**Minimum direct gap, electron affinity and ionisation energy of films that contain potassium**

Using GPAW and HSE06@PBE, we calculated the minimum direct gap, electron affinity and ionisation energy of 13 films that contain potassium, and the table that follows lists them for each crystal. The structures entering these calculations come from an earlier relaxation with r2SCAN.

```
crystal,crystal structure,film,minimum direct gap (eV),electron affinity (eV),ionisation energy (eV)
K2PtBr6(111),Fm-3m,17.3 Å,2.257,4.8,7.03
KAsF6(11-20),R-3,11.1 Å,7.986,3.4,11.40
KAgBr2(10-10),P-3m1,7.3 Å,3.670,2.8,6.39
KHgSe(001),C2/m,7.2 Å,1.727,2.2,3.71
KLuS2(11-20),R-3m,4.0 Å,3.989,2.1,6.07
KBrO3(11-20),R3m,8.9 Å,5.731,1.9,7.61
KBiS2(11-20),R-3m,4.2 Å,3.167,1.9,5.00
K2NaAlF6(110),Fm-3m,8.6 Å,7.419,1.9,9.29
KSeCN(010),Pbcm,10.0 Å,4.625,1.6,6.22
KNaTe(001),Pnma,9.2 Å,2.506,1.5,3.96
K2Te(111),antifluorite,14.3 Å,2.809,1.3,4.04
K2S(111),antifluorite,8.5 Å,3.006,1.0,3.94
CsKF2(110),P4/mmm,5.7 Å,6.125,0.7,6.81
```

There is a general tendency in the table for the ionisation energy to increase as the minimum direct gap increases. Not every pair follows the trend. Compare KLuS2(11-20) and K2PtBr6(111): the minimum direct gap is 3.989 eV for KLuS2(11-20) and 2.257 eV for K2PtBr6(111), while the ionisation energy is 6.07 eV and 7.03 eV, so here the ionisation energy is lower for the crystal whose minimum direct gap is larger. As for the minimum direct gap, the two ends of the range are marked by KAsF6(11-20) with 7.986 eV and by KHgSe(001) with 1.727 eV.